Below are the maximum gap near the Fermi level and defect formation energy of 15 point defects in crystals that contain lanthanum, each obtained from a PBEsol calculation in SIESTA.

```
crystal     crystal structure                                             defect  max. gap near the Fermi level (eV)  defect formation energy (eV)
LaNbO4                 I4_1/a                  Nb interstitial, cell of 25 atoms                                 2.4                           2.3
LaGaO3                   Imma                Ga-on-La antisite, cell of 30 atoms                                 2.5                           6.2
LaScO3                   Pnma                       La vacancy, cell of 39 atoms                                 4.0                          12.8
La5YO9                   P3m1         La vacancy (site 3 of 5), cell of 44 atoms                                 3.7                          13.2
LaYO3                    C2/m          O vacancy (site 1 of 3), cell of 29 atoms                                 2.9                           6.9
Ba2LaSbO6                 R-3                Sb-on-La antisite, cell of 40 atoms                                 2.4                           5.9
LaPtSb           half-Heusler                       La vacancy, cell of 23 atoms                                 0.4                           5.6
RbLaS2                   R-3m                       La vacancy, cell of 27 atoms                                 2.5                          10.3
La2Ti2SiO9               C2/m  Si-on-Ti antisite (site 1 of 2), cell of 28 atoms                                 2.9                           1.4
Ba2LaNbO6                I4/m                       La vacancy, cell of 39 atoms                                 2.8                          11.8
LaLuY2O6                 P3m1   La-on-Y antisite (4-fold site), cell of 30 atoms                                 3.7                           0.6
La2SeO2                 P-3m1                       Se vacancy, cell of 29 atoms                                 1.9                           4.8
LaYAl2O6                  R32                 Y-on-La antisite, cell of 40 atoms                                 4.7                           0.0
LaYTa2O8                   P2          O vacancy (site 2 of 4), cell of 23 atoms                                 2.8                           6.8
Ba2LaTaO6                C2/m          O vacancy (4-fold site), cell of 29 atoms                                 3.0                           6.7
```

The La vacancy in LaPtSb sits at the bottom in maximum gap near the Fermi level with 0.4 eV. The Y-on-La antisite in LaYAl2O6 sits at the top with 4.7 eV. Across these crystals, the maximum gap near the Fermi level does not follow the defect formation energy in any clear way. Of the listed crystals, 5 contain yttrium. Their mean maximum gap near the Fermi level is 3.6 eV, against 2.5 eV for the remainder.

The defects considered are neutral, and atoms are exchanged with the pure elements.